Calculations with PBEsol in GPAW 26.7.0 were carried out for 10 crystals of space group P4/mmm, and the resulting densities of states near the Fermi level are collected below. Structures relaxed previously with PBE were used for these calculations. The mean atomic mass is not a result of the calculations but follows from the formula.

| crystal | mean atomic mass (u) | DOS within 0.2 eV of the Fermi level (states/eV per atom) |
|---|---|---|
| LaLuSn6 | 128.3 | 0.55 |
| BaIn4Si3 | 85.1 | 0.47 |
| Sr2AgCBr | 75.0 | 0.30 |
| Sr2CuCBr | 66.1 | 0.30 |
| Zn2SnPCl3 | 55.3 | 0.17 |
| Ba2TiNbO6 | 51.1 | 0.21 |
| La2AlRuO6 | 50.2 | 0.30 |
| Al5CuMo2 | 48.8 | 0.14 |
| MgAlNi6C2 | 42.7 | 0.55 |
| SrZrTi2O6 | 37.1 | 0.51 |

Within this set, the density of states near the Fermi level cannot be inferred from the mean atomic mass, as no clear relation between them is seen.